## Density, lattice parameter c and mean nearest-neighbour distance of crystals of space group P6_3mc that contain selenium

The table lists density, lattice parameter c and mean nearest-neighbour distance for 9 crystals of space group P6_3mc that contain selenium. All values were calculated with rev-vdW-DF2 in CP2K.

| crystal | density (g/cm³) | c (Å) | mean nearest-neighbour distance (Å) |
|---|---|---|---|
| ReSeS | 8.8 | 12.942 | 2.4485 |
| WSeS | 8.4 | 12.805 | 2.4649 |
| MoSeS | 5.9 | 12.742 | 2.4678 |
| TiSeS | 4.2 | 12.356 | 2.4875 |
| TaSeS | 7.7 | 12.698 | 2.5203 |
| NbSeS | 5.5 | 12.303 | 2.5320 |
| ZrSeS | 4.7 | 12.537 | 2.6347 |
| SnSeS | 5.2 | 11.511 | 2.7750 |
| ZrTeSe | 5.8 | 13.583 | 2.7956 |

ZrTeSe has the largest lattice parameter c in the table, 13.583 Å. The smallest lattice parameter c belongs to SnSeS, with 11.511 Å. Crystals with a higher density mostly have a larger lattice parameter c as well. Compare WSeS and ZrTeSe. For WSeS, the density is 8.4 g/cm³, for ZrTeSe it is 5.8 g/cm³. So the density of WSeS is higher. But the lattice parameter c of WSeS, 12.805 Å, is smaller than that of ZrTeSe, 13.583 Å.